## Films with (001) faces: maximum atomic spin moment and density of states near the Fermi level

Listed are 8 films with (001) faces with their maximum atomic spin moment and density of states near the Fermi level, all computed at the PBE level in VASP. All calculations use structures relaxed earlier with PBEsol.

```
crystal,crystal structure,film,max. spin moment of an atom (μB),DOS within 0.2 eV of the Fermi level (states/eV per atom)
FeF2(001),rutile,4.2 Å,3.783,0.71
FeCo2Ru(001),–,"8 Å, Ru at the surface",2.714,1.03
MnAlGe(001),–,"12 Å, Al at the surface",2.035,0.47
Co(001),fcc,5.2 Å,1.864,1.49
FeMoSi2(001),P2_1,4.7 Å,1.837,0.89
CoNi2CuIr(001),–,"12 Å, Ir at the surface",1.663,1.30
Co2PtSi(001),–,"9 Å, Si at the surface",1.186,1.09
Ni(001),fcc,5.2 Å,0.725,1.59
```

Maximum atomic spin moment and density of states near the Fermi level tend to run opposite ways: a larger maximum atomic spin moment mostly means a lower density of states near the Fermi level. Co(001) and Co2PtSi(001) run against the tendency. Co(001) has the larger maximum atomic spin moment, 1.864 μB against 1.186 μB, yet the higher density of states near the Fermi level, 1.49 states/eV per atom against 1.09 states/eV per atom. The density of states near the Fermi level is highest for Ni(001) and lowest for MnAlGe(001), at 1.59 states/eV per atom and 0.47 states/eV per atom.